This table gives calculated values of the elastic constant C44, shear modulus and maximum zone-centre phonon frequency without LO shift for 10 crystals of three elements, obtained with MACE-MPA-0 in MACE.

| crystal | structure | C44 (GPa) | shear modulus (GPa) | max. phonon at Γ, no LO shift (cm⁻¹) |
|---|---|---|---|---|
| TaCo2Ag | P4/mmm | 119.8 | 81.49 | 237.3 |
| Ni6Si2Ge | P-62m | 100.2 | 75.81 | 371.2 |
| Al3PN2 | P3m1 | 62.4 | 65.41 | 707.0 |
| Al4NiPt | I422 | 42.2 | 52.51 | 314.5 |
| Ti2CoO4 | spinel | 46.9 | 46.77 | 489.0 |
| BaRu2Bi2 | I4/mmm | 33.7 | 30.53 | 150.8 |
| CaPbSe2 | R-3m | 34.5 | 25.99 | 182.9 |
| Mg3Cu4O7 | R3m | 16.1 | 24.11 | 553.3 |
| Ge7Sn2C3 | P3m1 | 11.3 | 15.80 | 701.4 |
| Mg5Te4S | R3m | 10.8 | 13.56 | 341.6 |

TaCo2Ag has the highest shear modulus in the table (81.49 GPa). The lowest shear modulus is found for Mg5Te4S (13.56 GPa). Crystals with a higher elastic constant C44 tend to have a higher shear modulus. The tendency does not hold for Ti2CoO4 and Al4NiPt. The elastic constant C44 of Ti2CoO4, 46.9 GPa, is higher than that of Al4NiPt, 42.2 GPa, but its shear modulus, 46.77 GPa, is lower than the 52.51 GPa of Al4NiPt.